### Density of states near the Fermi level and work function in a set of films with (11-20) faces that contain nitrogen

Each row is one of 9 films with (11-20) faces that contain nitrogen. The density of states near the Fermi level and work function come from calculations with r2SCAN+rVV10. The program was VASP. Before these calculations, each crystal structure had been relaxed with PBEsol.

```
crystal	crystal structure	film	DOS within 0.2 eV of the Fermi level (states/eV per atom)	work function (eV)
Zr2Hf2C3N(11-20)	R-3m	6.5 Å	0.305	3.203
VWCN(11-20)	R3m	7.5 Å	0.582	4.256
CrMoCN(11-20)	P3m1	8.3 Å	0.487	4.243
RuMoN2(11-20)	P6_3/mmc	4.3 Å	0.735	4.362
W2MoN3(11-20)	P-6m2	5.7 Å	0.302	4.580
ZrWN2(11-20)	P-6m2	7.3 Å	0.267	2.818
NbN(11-20)	WC type	10.3 Å	0.424	4.256
WMoN2(11-20)	P-6m2	5.7 Å	0.291	4.571
Ca2N(11-20)	R-3m	8.9 Å	0.321	2.360
```

- Of all the crystals here, W2MoN3(11-20) has the largest work function: 4.580 eV. At the other end sits Ca2N(11-20), with 2.360 eV.
- These crystals show no clear relation between work function and density of states near the Fermi level.
- 4 crystals in the table contain molybdenum. Their mean work function is 4.439 eV. The rest average 3.379 eV.